The table lists the lattice parameter b and density of 7 crystals of space group Pm that contain molybdenum, calculated with EAM in LAMMPS. Values of the mean atomic mass were obtained from the formula, not from the calculations.

\begin{tabular}{lrrr}
\hline
crystal & b (Å) & density (g/cm³) & mean atomic mass (u) \\
\hline
TaW4Mo3 & 5.14 & 14.9 & 151 \\
AlW2Mo3 & 4.53 & 11.6 & 114 \\
TaW5Mo2 & 4.50 & 16.7 & 162 \\
TaWMo6 & 4.48 & 12.3 & 118 \\
Ta3W4Mo & 5.16 & 16.9 & 172 \\
TaW2Mo3 & 4.50 & 14.4 & 139 \\
TaCo3Ni3Mo & 4.17 & 10.8 & 79 \\
\hline
\end{tabular}

The lattice parameter b tends to increase with the density: crystals whose density is higher mostly have a larger lattice parameter b. Compared with AlW2Mo3, TaW5Mo2 has a higher density (16.7 g/cm³ against 11.6 g/cm³) and nevertheless a smaller lattice parameter b (4.50 Å against 4.53 Å).